# Computed volume per atom, maximum atomic spin moment and density for crystals that contain platinum

Using the unnamed code with LDA, we computed the volume per atom, maximum atomic spin moment and density of 11 crystals that contain platinum, and the table reports the results.

```
crystal     structure  volume per atom (Å³)  max. spin moment of an atom (μB)  density (g/cm³)
CoPt             R-3m                 12.75                             1.827           16.539
FeCoNiPt         Pmmm                 11.55                             2.739           13.250
FeCo2Pt          C2/m                 11.59                             2.376           13.210
MnPt3      Cu3Au type                 14.17                             3.559           18.751
Co5Pd2Pt         P3m1                 11.91                             1.763           12.246
NiPt2        fluorite                 14.85                             0.572           16.736
MnPt6O8         Fm-3m                 11.65                             2.302           12.857
Fe3CoPt8         P2/m                 13.63                             3.017           18.150
NiPt2          I4/mmm                 13.23                             0.467           18.783
MnFe3NiPt        P3m1                 11.36                             2.325           11.605
FePt3      Cu3Au type                 14.00                             3.034           19.006
```

- As a rule, though not without exceptions, the crystals with the higher densities also show the larger volumes per atom.
- FeCoNiPt runs against this trend. Its density is higher than that of Co5Pd2Pt (13.250 g/cm³ against 12.246 g/cm³), yet its volume per atom is smaller (11.55 Å³ against 11.91 Å³).
- The same kind of deviation appears for NiPt2 (I4/mmm) relative to NiPt2 (fluorite), since NiPt2 (I4/mmm) combines a higher density (18.783 g/cm³, compared with 16.736 g/cm³) with a smaller volume per atom (13.23 Å³, compared with 14.85 Å³).
- Density follows directly from two quantities, the mean atomic mass and the volume per atom, as their ratio. If the mass is given in u and the volume in Å³, a factor of 1.6605 converts the result to g/cm³.
- The largest volume per atom in the table belongs to NiPt2 (fluorite) (14.85 Å³), and the smallest to MnFe3NiPt (11.36 Å³).